**Summary of mean nearest-neighbour distance and electron affinity for films that contain barium**

The following table gives the mean nearest-neighbour distance and electron affinity of 19 films that contain barium, as calculated in GPAW with PBE.

| crystal | crystal structure | film | mean nearest-neighbour distance (Å) | electron affinity (eV) |
|---|---|---|---|---|
| BaCaF4(11-20) | R-3m | 6.3 Å | 2.393 | 0.993 |
| BaSrF4(100) | Pmn2_1 | 4.0 Å | 2.437 | 1.411 |
| BaS2(010) | C2/c | 9.6 Å | 2.446 | 2.683 |
| BaAl2P2(11-20) | P6_3/mmc | 7.9 Å | 2.493 | 2.698 |
| BaAg2SnS4(001) | I222 | 8.3 Å | 2.535 | 4.037 |
| BaF2(010) | Pnma | 4.1 Å | 2.571 | 1.319 |
| BaSrO2(110) | P4/mmm | 13.6 Å | 2.610 | 1.101 |
| BaGa2As2(010) | P2_1/c | 10.1 Å | 2.619 | 3.442 |
| Ba3Zn2As4(010) | C2/m | 4.5 Å | 2.689 | 2.276 |
| Ba2AgAuBi2(11-20) | P-6m2 | 5.0 Å | 2.962 | 2.860 |
| BaCd2Sb2(10-11) | P-3m1 | 7.5 Å | 2.964 | 3.108 |
| BaSrS2(001) | – | 12 Å, Ba at the surface | 3.030 | 1.588 |
| BaS(110) | rock salt | 13.7 Å | 3.094 | 1.941 |
| Ba2Te3(110) | I4_1md | 9.4 Å | 3.168 | 3.417 |
| BaCl2(111) | fluorite | 12.8 Å | 3.189 | 1.794 |
| BaTe(110) | rock salt | 5.0 Å | 3.324 | 2.106 |
| BaSrTe2(001) | – | 13 Å, Ba at the surface | 3.352 | 2.462 |
| BaI2(010) | Pnma | 8.2 Å | 3.438 | 2.987 |
| Ba2Sn(010) | Pnma | 11.4 Å | 3.475 | 2.230 |

The mean nearest-neighbour distance does not follow the electron affinity in any clear way across this set. Two crystals with nearly equal electron affinity are BaGa2As2(010) (3.442 eV) and Ba2Te3(110) (3.417 eV). Their mean nearest-neighbour distance still differs clearly: 2.619 Å for BaGa2As2(010), 3.168 Å for Ba2Te3(110).